## Electron affinity and minimum direct gap across films that contain oxygen

Using PBEsol+D3 as implemented in GPAW, we obtain the electron affinity and minimum direct gap of 11 films that contain oxygen, shown in the table. We use crystal structures that were previously relaxed with PBE.

```
crystal        crystal structure    film  electron affinity (eV)  minimum direct gap (eV)
LiBO2(110)                 I-42d   4.5 Å                    0.64                     5.68
Li2O(110)           antifluorite  13.1 Å                    1.39                     3.48
Al2O3(0001)                 R-3c   4.4 Å                    2.20                     3.42
SiO2(110)                 C222_1   4.4 Å                    2.31                     5.79
LiAlO2(001)             P4_12_12   7.9 Å                    2.58                     3.72
LiO(11-20)              P6_3/mmc   7.9 Å                    2.69                     1.84
SiGeO4(001)               P2_1/c   7.1 Å                    4.08                     2.93
InCuO2(11-20)               R-3m  10.1 Å                    4.50                     0.20
SnSiO4(010)                 Cmmm   9.8 Å                    5.84                     1.27
GeO2(001)                   Pa-3   7.1 Å                    6.48                     1.48
ZnSnO3(001)                 C2/m  18.0 Å                    6.48                     1.18
```

SiO2(110) has the largest minimum direct gap in the table (5.79 eV), and InCuO2(11-20) has the smallest minimum direct gap (0.20 eV). In most cases, the crystal with the larger electron affinity has the smaller minimum direct gap. The tendency does not hold for GeO2(001) and InCuO2(11-20). With an electron affinity of 6.48 eV, GeO2(001) exceeds InCuO2(11-20) (4.50 eV) in this respect, but its minimum direct gap of 1.48 eV is larger than that of InCuO2(11-20), which is 0.20 eV.